# Results for point defects in crystals that contain selenium: maximum shift of a host atom and gap between filled and empty levels

The calculations used PBEsol as implemented in Quantum ESPRESSO. They were carried out for 9 point defects in crystals that contain selenium. The table gives the resulting maximum shift of a host atom and gap between filled and empty levels.

| crystal | crystal structure | defect | max. shift of a host atom (Å) | gap between filled and empty levels (eV) |
|---|---|---|---|---|
| SiPb2Se4 | P2_1/c | Se vacancy (site 4 of 4), cell of 27 atoms | 0.4 | 1.14 |
| Zn3CdSeS3 | P3m1 | O interstitial, cell of 33 atoms | 0.7 | 0.72 |
| Pb5SeS4 | R-3m | S vacancy (site 1 of 2), cell of 29 atoms | 0.1 | 0.18 |
| PbSe | rock salt | H interstitial, cell of 33 atoms | 0.3 | 0.00 |
| CdPb2SeS2 | P-3m1 | Pb interstitial, cell of 25 atoms | 2.3 | 0.00 |
| Ca6SeSO4 | P-3m1 | Ca vacancy (next to 3 O and 3 S), cell of 35 atoms | 0.2 | 0.00 |
| Ge6Te3SeS2 | P1 | S vacancy (site 1 of 2), cell of 23 atoms | 0.8 | 0.00 |
| TiSeS | – | Se-on-S antisite, sheet, cell of 36 atoms | 0.0 | 0.00 |
| Pb6Te2Se3S | Pm | Se-on-Pb antisite (site 6 of 6), cell of 24 atoms | 0.4 | 0.00 |

The maximum shift of a host atom ranges from 0.0 Å for the Se-on-S antisite in TiSeS to 2.3 Å for the Pb interstitial in CdPb2SeS2. Sorting the crystals by gap between filled and empty levels does not put them in any clear order of maximum shift of a host atom.